For this table I ran UPET 0.3.1 with PET-OMAD-S on 6 crystals of space group P6_3/mcm that contain arsenic and took their density, formation energy and lattice parameter a from the output. The column with the mean atomic mass is taken from the formula, not from the calculations.

```
crystal   density (g/cm³)  mean atomic mass (u)  formation energy (eV/atom)   a (Å)
Ta5As6             11.393                   123                     −0.2547  6.1256
Sr6GaAs5            4.034                    81                     −1.0426  7.7639
Ca5As3H             3.559                    47                     −1.1400  8.3842
Pb5As3H             9.790                   140                      0.1214  8.8239
Sr5As3H             4.621                    74                     −1.0841  8.8770
Ba5As3H             5.380                   101                     −1.0055  9.3664
```

- The spread in lattice parameter a is set by Ba5As3H, at 9.3664 Å, and Ta5As6, at 6.1256 Å.
- In this table, lattice parameter a does not follow mean atomic mass in any consistent direction.
- When only one element is replaced by the next one down its group, I see the lattice parameter a increase each time: Ca5As3H 8.3842 Å, Sr5As3H 8.8770 Å, Ba5As3H 9.3664 Å.